Table: formation energy and minimum optical phonon frequency for crystals that contain niobium

This table lists the formation energy and minimum optical phonon frequency of 12 crystals that contain niobium. All values were calculated with MACE-MPA-0 in MACE.

<table>
<tr><th>crystal</th><th>formation energy (eV/atom)</th><th>min. optical phonon at Γ (cm⁻¹)</th></tr>
<tr><td>NbPb2BiO6 (Pmm2)</td><td>-1.7657</td><td>-118</td></tr>
<tr><td>TaNbS5 (Imma)</td><td>-0.6090</td><td>-115</td></tr>
<tr><td>NbPtSiP (P4/nmm)</td><td>-0.4709</td><td>-90</td></tr>
<tr><td>Nb2Sn2Pb4O13 (Imm2)</td><td>-1.9664</td><td>-66</td></tr>
<tr><td>Nb2Se5 (Pmm2)</td><td>-0.3875</td><td>-57</td></tr>
<tr><td>NbSiO4 (P2)</td><td>-2.6009</td><td>-49</td></tr>
<tr><td>HfNb5CN5 (P3m1)</td><td>-1.0340</td><td>-40</td></tr>
<tr><td>Ta2Nb3C2N3 (Amm2)</td><td>-0.7316</td><td>61</td></tr>
<tr><td>NbMo3 (Pm-3n)</td><td>0.1640</td><td>68</td></tr>
<tr><td>HfTi2Nb2N5 (R3m)</td><td>-1.4614</td><td>77</td></tr>
<tr><td>HfNb2O6 (P-3m1)</td><td>-2.8411</td><td>79</td></tr>
<tr><td>Ta2NbC3 (Immm)</td><td>-0.6120</td><td>102</td></tr>
</table>

In this set, NbMo3 has the highest formation energy: 0.1640 eV/atom. HfNb2O6 lies at the other end, with -2.8411 eV/atom. In this table, knowing the minimum optical phonon frequency of a crystal tells you little about its formation energy. The two are not clearly linked. Look at the 4 crystals that contain oxygen. On average their formation energy is -2.2935 eV/atom. For all the others it is -0.6428 eV/atom. Look for negative numbers in the phonon frequencies. They are imaginary frequencies, written with a minus sign. When one appears, the structure is not stable as it stands. Not all of these crystals may be possible to make. Calculations of this kind do not show it, and some exist only on paper.